### Substitution energy, change in volume per atom and distance to the site's neighbours of antimony-doped crystals

Below are substitution energy, change in volume per atom and distance to the site's neighbours of 14 antimony-doped crystals. All values were calculated with MACE-MPA-0 in MACE 0.3.16.

```
crystal      crystal structure                      defect  substitution energy (eV)  change in volume (%)  mean distance to neighbours (Å)
La5Pb3                P6_3/mcm  Sb-doped, cell of 32 atoms                    −1.173                 −0.59                             3.57
ZnCdTe2                    R3m  Sb-doped, cell of 28 atoms                     1.961                  1.47                             3.03
Ag                    P6_3/mmc  Sb-doped, cell of 36 atoms                     0.099                  1.10                             3.00
Cd5HgTe5S                 P3m1  Sb-doped, cell of 36 atoms                     1.173                  0.01                             2.83
Hg2SeS                    P3m1  Sb-doped, cell of 32 atoms                     0.864                  1.89                             2.79
WSiGe                     I4mm  Sb-doped, cell of 27 atoms                     1.441                  1.62                             2.76
AlAgHg2S4                I-42m  Sb-doped, cell of 32 atoms                     1.114                  1.60                             2.72
Zn2Cd3Se2S3                 Cm  Sb-doped, cell of 30 atoms                     2.010                  2.55                             2.65
Ge                    P6_3/mmc  Sb-doped, cell of 32 atoms                     0.453                  1.50                             2.64
SiGe               zinc blende  Sb-doped, cell of 54 atoms                     0.274                  0.89                             2.62
LaRu2P2                 I4/mmm  Sb-doped, cell of 25 atoms                     1.334                  2.42                             2.61
MgHg2Te2S                 P3m1  Sb-doped, cell of 24 atoms                     2.574                  3.32                             2.59
W2MoN3                   P-6m2  Sb-doped, cell of 24 atoms                     4.768                 10.68                             2.54
ZnCo2S4                 spinel  Sb-doped, cell of 28 atoms                     1.891                  2.66                             2.53
```

Substitution energy spans from −1.173 eV for Sb-doped La5Pb3 to 4.768 eV for Sb-doped W2MoN3. A higher substitution energy generally goes with a larger change in volume per atom here, though not in every case. Sb-doped ZnCdTe2 and Sb-doped Hg2SeS go against this: Sb-doped ZnCdTe2 has the higher substitution energy (1.961 eV against 0.864 eV) but the smaller change in volume per atom (1.47 % against 1.89 %). The defect energies are for neutral defects, with atoms exchanged with the pure elements.